## Crystals of space group R3m: formation energy, density, volume per atom and density of states near the Fermi level

This section treats 12 crystals of space group R3m. The table gives their formation energy, density, volume per atom and density of states near the Fermi level, each computed with LDA in Quantum ESPRESSO. LDA tends to underestimate volumes a little, so the densities it gives are slightly higher than measured.

| crystal | formation energy (eV/atom) | density (g/cm³) | volume per atom (Å³) | DOS within 0.2 eV of the Fermi level (states/eV per atom) |
|---|---|---|---|---|
| MgGa5P4 | -0.2191 | 3.95 | 20.89 | 0.278 |
| Ga5InP4 | -0.2716 | 4.70 | 20.77 | 0.065 |
| Na4HgRh2Si | 0.0495 | 6.54 | 16.71 | 0.411 |
| CdSnN2 | 0.1414 | 7.07 | 15.21 | 0.157 |
| Ti2Nb2VN5 | -1.7274 | 7.09 | 9.42 | 0.471 |
| Cd4HgRh2Si | -0.0497 | 9.99 | 18.38 | 0.373 |
| HfNbCN | -1.3668 | 11.16 | 11.07 | 0.320 |
| Hf2Mo2C3N | -0.7619 | 11.57 | 10.75 | 0.331 |
| Ag4HgRh2Si | -0.0002 | 11.77 | 15.27 | 0.506 |
| ZrHf2N2 | -1.8388 | 11.81 | 13.39 | 0.458 |
| TaCuRh3W | 0.0092 | 14.52 | 14.04 | 1.043 |
| Ta3C2 | -0.6038 | 15.30 | 12.31 | 0.424 |

For the density, Ta3C2 marks the upper end of the table at 15.30 g/cm³, and MgGa5P4 marks the lower end at 3.95 g/cm³. Crystals with a higher density mostly have a higher density of states near the Fermi level as well.

HfNbCN and Na4HgRh2Si depart from the trend. With a density of 11.16 g/cm³, HfNbCN exceeds Na4HgRh2Si (6.54 g/cm³), yet the density of states near the Fermi level of HfNbCN, 0.320 states/eV per atom, is lower than that of Na4HgRh2Si, 0.411 states/eV per atom. A mean density of 12.68 g/cm³ characterizes the 3 crystals that contain carbon, compared with 8.60 g/cm³ for the others.